# Mean nearest-neighbour distance and density of states near the Fermi level for a set of crystals of space group P6_3/mmc that contain ruthenium

Table contents: mean nearest-neighbour distance and density of states near the Fermi level of 7 crystals of space group P6_3/mmc that contain ruthenium, from PBEsol calculations performed with VASP. Mean atomic mass is determined by the formula and was not computed.

```
crystal,mean atomic mass (u),mean nearest-neighbour distance (Å),DOS within 0.2 eV of the Fermi level (states/eV per atom)
Ru3Re,122.35,2.65,0.689
IrRuGe,121.97,2.53,0.675
Ru3W,121.76,2.67,1.019
NbRu3,99.03,2.69,1.347
VRu3,88.54,2.61,1.358
Ga3Ru2,82.26,2.46,0.492
Zr2RuC,73.88,2.41,0.677
```

The mean nearest-neighbour distance of NbRu3, 2.69 Å, is the maximum of the set. The minimum, 2.41 Å, belongs to Zr2RuC. A higher density of states near the Fermi level is mostly accompanied by a larger mean nearest-neighbour distance. VRu3 deviates from this trend: its density of states near the Fermi level (1.358 states/eV per atom) exceeds that of Ru3W (1.019 states/eV per atom), yet its mean nearest-neighbour distance (2.61 Å) is smaller than that of Ru3W (2.67 Å).